Results for crystals of space group Amm2 that contain silicon: longitudinal speed of sound and maximum zone-centre phonon frequency without LO shift

Below are 10 crystals of space group Amm2 that contain silicon with their longitudinal speed of sound and maximum zone-centre phonon frequency without LO shift, as calculated in UPET with PET-OMAD-S.

```
crystal    longitudinal speed of sound (km/s)  max. phonon at Γ, no LO shift (cm⁻¹)
Si7C                                    8.447                                635.21
Si7Ge                                   7.396                                497.10
Ti3Nb3Si4                               7.103                                465.15
VWSi3Ge                                 6.868                                407.00
HfV3Si8                                 6.842                                491.50
Si7Sn                                   6.649                                481.75
NbWSi3Ge                                6.554                                356.15
W2Si3Ge                                 6.331                                402.58
Ta2Si3Ge                                5.637                                324.76
La2ZnSi                                 4.125                                234.15
```

On the whole, the maximum zone-centre phonon frequency without LO shift and the longitudinal speed of sound go up together: a higher maximum zone-centre phonon frequency without LO shift tends to come with a higher longitudinal speed of sound. HfV3Si8 and Ti3Nb3Si4 go the other way. Although the maximum zone-centre phonon frequency without LO shift of HfV3Si8 (491.50 cm⁻¹) is higher than that of Ti3Nb3Si4 (465.15 cm⁻¹), the longitudinal speed of sound of HfV3Si8 (6.842 km/s) is lower than that of Ti3Nb3Si4 (7.103 km/s). The highest maximum zone-centre phonon frequency without LO shift in the table belongs to Si7C (635.21 cm⁻¹), the lowest maximum zone-centre phonon frequency without LO shift to La2ZnSi (234.15 cm⁻¹).